### Elemental crystals: minimum direct gap, Young's modulus, transverse speed of sound and longitudinal speed of sound

What follows are the calculated minimum direct gap, Young's modulus, transverse speed of sound and longitudinal speed of sound of 7 elemental crystals. The method was PBEsol, and the program was GPAW.

| crystal | structure | minimum direct gap (eV) | Young's modulus (GPa) | transverse speed of sound (km/s) | longitudinal speed of sound (km/s) |
|---|---|---|---|---|---|
| Se | P3_121 | 0.39 | 50 | 1.93 | 3.228 |
| C | diamond | 5.58 | 1139 | 12.19 | 18.029 |
| C | P4_32_12 | 5.47 | 1080 | 11.82 | 17.401 |
| Ge | P4_32_12 | 0.44 | 112 | 2.83 | 4.571 |
| C | Ia-3 | 2.29 | 1122 | 12.16 | 17.614 |
| C | R-3 | 4.71 | 1055 | 11.80 | 17.136 |
| Se | P3_221 | 0.40 | 50 | 1.93 | 3.228 |

Among the crystals, 4 contain carbon. Their mean transverse speed of sound is 11.99 km/s, compared with 2.23 km/s for the others.